### Elastic constant C11 and band gap of crystals that contain scandium

Here we compare 6 crystals that contain scandium by their elastic constant C11 and band gap. All values come from calculations with rev-vdW-DF2 in VASP.

| crystal | C11 (GPa) | band gap (eV) |
|---|---|---|
| ScSbSe3 (R3m) | 87.5 | 0.8 |
| ScNiSb (half-Heusler) | 202.7 | 0.2 |
| ScPdSb (half-Heusler) | 152.9 | 0.3 |
| ScPtSb (half-Heusler) | 177.2 | 0.6 |
| ScN (rock salt) | 419.6 | 0.0 |
| ScSiTe3 (P-31m) | 75.3 | 0.5 |

When we move to crystals whose band gap is larger, the elastic constant C11 mostly becomes lower. The tendency does not hold for ScSbSe3 and ScSiTe3. Although ScSbSe3 has a larger band gap (0.8 eV against 0.5 eV), its elastic constant C11 is higher than that of ScSiTe3 (87.5 GPa against 75.3 GPa). Of all entries, ScN has the highest elastic constant C11, at 419.6 GPa, and ScSiTe3 the lowest elastic constant C11, at 75.3 GPa. The series ScNiSb 202.7 GPa, ScPdSb 152.9 GPa, ScPtSb 177.2 GPa replaces one element by heavier members of its group, and the elastic constant C11 follows no single direction.